Calculations with MACE-MPA-0 in MACE have given us the maximum zone-centre phonon frequency without LO shift, formation energy and minimum optical phonon frequency of 14 crystals that contain antimony, which are set out in the table below.

\begin{tabular}{lrrrr}
\hline
crystal & structure & max. phonon at Γ, no LO shift (cm⁻¹) & formation energy (eV/atom) & min. optical phonon at Γ (cm⁻¹) \\
\hline
CeTi2Ga2Sb & P4mm & 218.76 & -0.3078 & 53.42 \\
Ca2NbSbO6 & P4/mmm & 569.06 & -2.3634 & -160.14 \\
AuSbP2O7 & C2 & 1066.62 & -1.7157 & -30.38 \\
AlCu2Sb & Pmn2\_1 & 263.83 & -0.0179 & 52.38 \\
Li2TaSbO6 & R3 & 805.25 & -2.3378 & 152.50 \\
BiSbTe3 & Immm & 130.38 & -0.0818 & 10.05 \\
Sr3Sb4 & Fdd2 & 141.99 & -0.8099 & 32.54 \\
InSb & wurtzite & 172.96 & -0.1227 & 35.34 \\
Al2Ga3SbP4 & R3m & 428.15 & -0.4149 & 42.95 \\
In5Sb3AsP & R3m & 279.79 & -0.1328 & 26.05 \\
BSbN2 & R3m & 848.43 & 0.3171 & 159.59 \\
Al4Sb2AsP & Ama2 & 384.77 & -0.3244 & 61.09 \\
Ga5Sb4N & Imm2 & 477.87 & -0.0578 & -73.01 \\
AlGaBiSb & R3m & 268.41 & -0.0589 & 47.35 \\
\hline
\end{tabular}

No consistent trend links the maximum zone-centre phonon frequency without LO shift to the formation energy across these crystals. If we group together the 3 crystals that contain oxygen, their mean formation energy comes to −2.1390 eV/atom, while the other crystals average −0.1829 eV/atom.

For the phonon frequencies collected here, a negative number marks an imaginary frequency. When one appears, the structure in this form is not a stable one. The calculations do not establish that all of these crystals can be made, and some of them are purely hypothetical.